Table of longitudinal speed of sound and bulk modulus for crystals of space group R3m

The table lists longitudinal speed of sound and bulk modulus for 10 crystals of space group R3m. I calculated every value with Stillinger-Weber, running LAMMPS.

```
crystal,longitudinal speed of sound (km/s),bulk modulus (GPa)
Hg5Te4S,2.9,46.37
Hg5Te2Se2S,2.9,48.83
Cd2Hg2Te3Se,3.1,44.53
ZnCd4Te4Se,3.6,47.03
Cd5Te2Se2S,3.8,48.72
ZnCd4Te3S2,3.9,49.15
Cd7Se3S4,4.5,57.75
Zn5Te2Se2S,5.1,86.90
ZnS,5.2,79.93
Zn5TeSeS3,5.6,98.62
```

In terms of bulk modulus, the range runs from 44.53 GPa for Cd2Hg2Te3Se up to 98.62 GPa for Zn5TeSeS3. Crystals with a higher bulk modulus mostly have a higher longitudinal speed of sound as well, though not in every case. Hg5Te2Se2S doesn't follow this. Its bulk modulus is higher than that of ZnCd4Te4Se (48.83 GPa against 47.03 GPa), yet its longitudinal speed of sound, 2.9 km/s, is lower than the 3.6 km/s of ZnCd4Te4Se.